Table of substitution energy and distance to the site's neighbours for point defects in crystals that contain ruthenium

Each row of the table corresponds to one of 14 point defects in crystals that contain ruthenium and gives its substitution energy and distance to the site's neighbours. The values were calculated with PET-OMAD-S using UPET 0.3.1.

| crystal | crystal structure | defect | substitution energy (eV) | mean distance to neighbours (Å) |
|---|---|---|---|---|
| Ga4CuRu | Pmmm | Pt-doped, cell of 24 atoms | -0.87 | 2.6101 |
| Ta2RuW | P4/mmm | Hf-doped, cell of 32 atoms | -0.12 | 2.7804 |
| Al2NiAgRu | I4mm | Ir-doped, cell of 25 atoms | -0.79 | 2.6602 |
| RuBiO3 | R3c | Cd-doped, cell of 30 atoms | 0.25 | 2.4566 |
| Al4CuRu | R-3m | In-doped, cell of 24 atoms | 0.71 | 2.8139 |
| IrRu | R-3m | Pt-doped, cell of 32 atoms | -0.03 | 2.7106 |
| Al4Ni2AgRu | P4/mmm | Li-doped, cell of 32 atoms | -0.37 | 2.5474 |
| TiVRuC | P-3m1 | Se-doped, cell of 32 atoms | 2.96 | 2.2916 |
| LaRu2Si2 | I4/mmm | Pt-doped, cell of 25 atoms | -0.92 | 2.4413 |
| TiAl5Ru6 | Cmmm | In-doped, cell of 36 atoms | 1.85 | 2.6593 |
| RuB2 | Pmmn | P-doped, cell of 24 atoms | 1.06 | 2.0402 |
| RuGe | P2_13 | P-doped, cell of 32 atoms | -0.58 | 2.7642 |
| NbAlRu2 | Heusler | Sn-doped, cell of 32 atoms | 1.35 | 2.7030 |
| CaRu4Sn6 | I-42m | Bi-doped, cell of 33 atoms | 0.62 | 2.6810 |

The distance to the site's neighbours ranges from 2.0402 Å for P-doped RuB2 up to 2.8139 Å for In-doped Al4CuRu. There is no evident connection between the distance to the site's neighbours and the substitution energy of the crystals listed here. Although the distance to the site's neighbours of Ir-doped Al2NiAgRu is close to that of In-doped TiAl5Ru6, at 2.6602 Å compared with 2.6593 Å, the two crystals have clearly different substitution energies, -0.79 eV for Ir-doped Al2NiAgRu and 1.85 eV for In-doped TiAl5Ru6.

The defects considered here are neutral, with energies given for atoms exchanged with the pure elements.